Using UPET at the PET-OMat-S level, we computed the lattice parameter a and formation energy of 9 crystals of space group P6mm. The table collects these results.

```
crystal	a (Å)	formation energy (eV/atom)
Ni2HgSn	5.264	-0.07
Sr2Zn5Ag5	5.728	-0.22
TiCo6SiGe5	4.987	-0.31
ZrCo6Si5Ge	4.928	-0.56
YV3Mn3Ge6	5.214	-0.40
YNb3Mn3Ge6	5.463	-0.33
YTa3Mn3Ge6	5.469	-0.28
VCo6Si3Ge3	4.930	-0.32
NbCo6Si3Ge3	4.950	-0.36
```

In most cases, the crystal with the higher formation energy also has the larger lattice parameter a. The tendency does not hold for VCo6Si3Ge3 and YV3Mn3Ge6. The formation energy of VCo6Si3Ge3 is higher, -0.32 eV/atom against -0.40 eV/atom, but its lattice parameter a, 4.930 Å, is smaller than that of YV3Mn3Ge6, 5.214 Å. Of the crystals in the table, Sr2Zn5Ag5 has the largest lattice parameter a, 5.728 Å, and ZrCo6Si5Ge has the smallest, 4.928 Å.